Computed values of band gaps for crystals that contain arsenic

For 15 crystals that contain arsenic, the band gaps given below were calculated with HSE12, using VASP. Structural relaxation preceded these calculations and was performed with r2SCAN. Values of the mean atomic mass were not calculated but follow from the composition stated in the formula.

\begin{tabular}{lrrr}
\hline
crystal & structure & band gap (eV) & mean atomic mass (u) \\
\hline
InAs & rock salt & 0.00 & 94.87 \\
NaLi2As & Heusler & 1.99 & 27.95 \\
MgSnAsP & I2\_12\_12\_1 & 1.93 & 62.23 \\
CdSnAsP & I2\_12\_12\_1 & 0.96 & 84.25 \\
Bi3As5Te6 & Pm & 0.00 & 126.22 \\
Al2CuAsSe2 & I-4m2 & 2.18 & 58.40 \\
BaBe2As2 & I4/mmm & 0.94 & 61.04 \\
In2AsP & P4/nmm & 0.00 & 83.88 \\
Ga4In2Sb3As3 & P3m1 & 0.38 & 91.55 \\
ZnSnAsP & I2\_12\_12\_1 & 1.43 & 72.50 \\
In2AsP & P4/mmm & 0.00 & 83.88 \\
B3Sb2As & P3m1 & 1.50 & 58.48 \\
Al2Ga4Sb3As3 & P3m1 & 0.77 & 76.91 \\
B3AsP2 & P3m1 & 2.02 & 28.22 \\
Ga2In5As7 & R3m & 0.61 & 88.43 \\
\hline
\end{tabular}

- Crystals with a larger band gap generally have a lower mean atomic mass.
- Contrary to this tendency, the mean atomic mass of Ga4In2Sb3As3 (91.55 u) is higher than that of In2AsP (P4/nmm) (83.88 u), even though the band gap of Ga4In2Sb3As3 (0.38 eV) is larger than that of In2AsP (P4/nmm) (0.00 eV).
- Another exception concerns Ga2In5As7 and In2AsP (P4/mmm). The band gap of Ga2In5As7, 0.61 eV, is larger than that of In2AsP (P4/mmm), 0.00 eV, yet the mean atomic mass of Ga2In5As7, 88.43 u, is higher than that of In2AsP (P4/mmm), 83.88 u.
- The mean band gap is 0.20 eV for the 5 crystals that contain indium and 1.37 eV for the rest.